## Density, lattice parameter a and band gap of crystals of space group I-4m2 that contain phosphorus: calculated values

For 9 crystals of space group I-4m2 that contain phosphorus, the density, lattice parameter a and band gap were computed with LDA in SIESTA, and the results appear in the table. The average atomic mass came from the formula alone, not from the calculations.

```
crystal	mean atomic mass (u)	density (g/cm³)	a (Å)	band gap (eV)
AlB2PN2	17.9	3.26	2.950	0.890
YCoCuP2	54.7	6.67	3.792	0.000
Ga3As2P	65.0	5.02	3.937	0.943
Ga3BiP2	80.0	5.72	4.030	0.000
Ga2In3P5	63.9	4.62	4.011	0.969
Ga3SbP2	65.5	4.85	3.990	0.503
BaNiAgP2	73.2	6.45	4.105	0.000
Ga3AsP2	57.7	4.61	3.890	1.351
In3SbP2	88.0	5.24	4.299	0.000
```

The density and the band gap tended to move in opposite directions in this table. One exception was Ga2In3P5 compared with AlB2PN2. Its density was higher, at 4.62 g/cm³ versus 3.26 g/cm³, but its band gap, at 0.969 eV, was larger than the 0.890 eV of AlB2PN2. The highest density belonged to YCoCuP2 (6.67 g/cm³), the lowest to AlB2PN2 (3.26 g/cm³).